### Calculated formation energy and mean nearest-neighbour distance of crystals of space group P-6m2 that contain sulfur

The table below gives the formation energy and mean nearest-neighbour distance of 9 crystals of space group P-6m2 that contain sulfur, which I calculated with MACE-MPA-0+D3(BJ) in MACE 0.3.16. Note on the table: the mean atomic mass is taken from the formula and is not a calculated quantity.

```
crystal   formation energy (eV/atom)  mean nearest-neighbour distance (Å)  mean atomic mass (u)
NaLiS2                       -0.9767                               2.4274                 23.51
GaS                          -0.7400                               2.3397                 50.89
Y2GaInS6                     -1.3706                               2.5136                 55.47
Mo2SeS3                      -0.9117                               2.4400                 61.18
WMoS4                        -0.9724                               2.4089                 68.01
Mo2TeS3                      -0.7627                               2.4877                 69.28
In4SeS3                      -0.5804                               2.5649                 79.30
In2SeS                       -0.5526                               2.5970                 85.17
WMoTe2S2                     -0.5310                               2.5690                 99.85
```

The mean nearest-neighbour distance is largest for In2SeS and smallest for GaS. I see a general tendency for mean atomic mass and mean nearest-neighbour distance to increase together. The tendency does not hold for WMoS4 and Y2GaInS6. Although WMoS4 has the higher mean atomic mass, 68.01 u compared with 55.47 u, its mean nearest-neighbour distance of 2.4089 Å is smaller than the 2.5136 Å of Y2GaInS6.